Here we have 8 crystals of space group Pm. Their band gaps were computed with LDA, using GPAW with local orbitals. The structures used here had already been relaxed with r2SCAN+D3(BJ). The mean atomic mass column is not a result of the calculations but follows from the formula.

| crystal | mean atomic mass (u) | band gap (eV) |
|---|---|---|
| ZnSn5O6 | 62.9 | 0.61 |
| CdSn5O6 | 66.8 | 0.00 |
| NbWSe2S2 | 83.1 | 0.00 |
| Sc3SbTe4Se2 | 92.5 | 0.52 |
| ReWSe2S2 | 98.7 | 0.00 |
| Hf2TeSeS2 | 104.6 | 0.00 |
| W2Se3S | 106.1 | 0.95 |
| Bi3SbTe4Se2 | 141.7 | 0.17 |

For these crystals, the mean atomic mass does not follow the band gap in any consistent way.